For 8 crystals of three elements, the volume per atom and density are given in the following table. The values were obtained from calculations with MACE-MPA-0 in MACE. No calculation is needed for the mean atomic mass, since it follows from the formula of each crystal.

```
crystal,mean atomic mass (u),volume per atom (Å³),density (g/cm³)
ZrNb2N3 (P-3m1),53,11.4,7.73
ZrWO5 (Pm),51,14.5,5.81
Pb3SbN (Pm-3m),151,26.3,9.57
CeRh2As2 (P4/nmm),99,18.3,8.99
ZrCuGe2 (P4/nmm),75,16.8,7.42
KTaO3 (R-3),54,15.8,5.62
CoNiSi4 (P4/nmm),38,13.2,4.83
Ba3Ca3Hg4 (Amm2),133,37.0,5.99
```

The volume per atom ranges from 11.4 Å³ for ZrNb2N3 to 37.0 Å³ for Ba3Ca3Hg4. When the crystals are compared in pairs, the one with the higher mean atomic mass usually also has the larger volume per atom. The trend does not hold everywhere. Compared with ZrWO5, ZrNb2N3 has a higher mean atomic mass (53 u against 51 u), but its volume per atom is smaller (11.4 Å³ against 14.5 Å³). The 3 crystals that contain zirconium have a mean volume per atom of 14.2 Å³. For the others, a mean of 22.1 Å³ is found.